Crystals of space group P2/m that contain indium: band gaps

The band gaps of 17 crystals of space group P2/m that contain indium were calculated with r2SCAN in GPAW 26.7.0 and are gathered in the table that follows. The column of mean atomic masses is derived from the formulas and is independent of the calculations.

```
crystal      mean atomic mass (u)  band gap (eV)
ScInN2                      46.95           1.96
Y6ScInN8                    50.33           0.91
Sc2AlInN4                   35.97           1.80
Y2Sc2AlInN6                 41.13           1.17
InBi                       161.90           0.00
InAu2PdSn4                 136.25           0.00
InAlN2                      42.45           2.19
AlIn5N6                     57.09           0.74
Sc5InN6                     35.30           0.94
ScInCu2O4                   43.86           1.65
InCuAu2Sn4                 130.89           0.00
InAgAu2Sn4                 136.43           0.00
In3SbAs2                   102.68           0.00
ScAl2In3N6                  43.95           1.45
Al3InAs4                    61.93           0.00
YSc2InN4                    43.71           1.22
Al5In3                      59.92           0.00
```

Crystals with a higher mean atomic mass tend to have a smaller band gap, though the trend is not strict. Not every pair follows it, however. For ScInN2 the mean atomic mass is 46.95 u and for Sc5InN6 it is 35.30 u, so ScInN2 has the higher mean atomic mass, but its band gap of 1.96 eV is larger than the 0.94 eV found for Sc5InN6. ScInCu2O4 is also an exception when set beside Y2Sc2AlInN6, because its mean atomic mass of 43.86 u is higher than the 41.13 u of Y2Sc2AlInN6 while its band gap of 1.65 eV is larger than the 1.17 eV of Y2Sc2AlInN6. Separating out the 9 crystals that contain nitrogen gives a mean band gap of 1.38 eV for that group and 0.21 eV for the remainder.